The table lists the density of states near the Fermi level, density and volume per atom of 10 crystals that contain sulfur, calculated with optB88-vdW in CP2K. The mean atomic mass is not a calculated result. It follows from the formula.

```
crystal           mean atomic mass (u)  DOS within 0.2 eV of the Fermi level (states/eV per atom)  density (g/cm³)  volume per atom (Å³)
PtSeS (P-3m1)                   102.04                                                        0.1              8.3                20.484
ZnSiS3 (R3m)                     37.93                                                        0.2              3.3                19.207
Ti2CS (P6_3/mmc)                 34.95                                                        0.3              4.6                12.586
Cs2SBrF6 (Fm-3m)                 49.18                                                        0.4              3.9                20.834
TaWS4 (P-6m2)                    82.17                                                        0.4              7.1                19.117
GaS (rock salt)                  50.89                                                        0.5              4.5                18.644
CuSbS2 (R3m)                     62.36                                                        0.6              4.5                23.025
NbSnS4 (P-6m2)                   56.64                                                        0.6              4.4                21.257
PtSO (P4/nmm)                    81.05                                                        0.6             10.2                13.175
TaNbTe2S2 (P3m1)                 98.86                                                        1.1              6.8                24.110
```

Where the density is higher, the mean atomic mass tends to be higher as well. Ti2CS and NbSnS4 go against it. Although the density of Ti2CS (4.6 g/cm³) is higher than that of NbSnS4 (4.4 g/cm³), its mean atomic mass (34.95 u) is lower than the 56.64 u of NbSnS4. The lower density of NbSnS4 comes from the room its atoms take up: volume per atom 21.257 Å³, compared with 12.586 Å³ for Ti2CS. This outweighs their greater mass. At 10.2 g/cm³, the density of PtSO is the highest. At 3.3 g/cm³, that of ZnSiS3 is the lowest.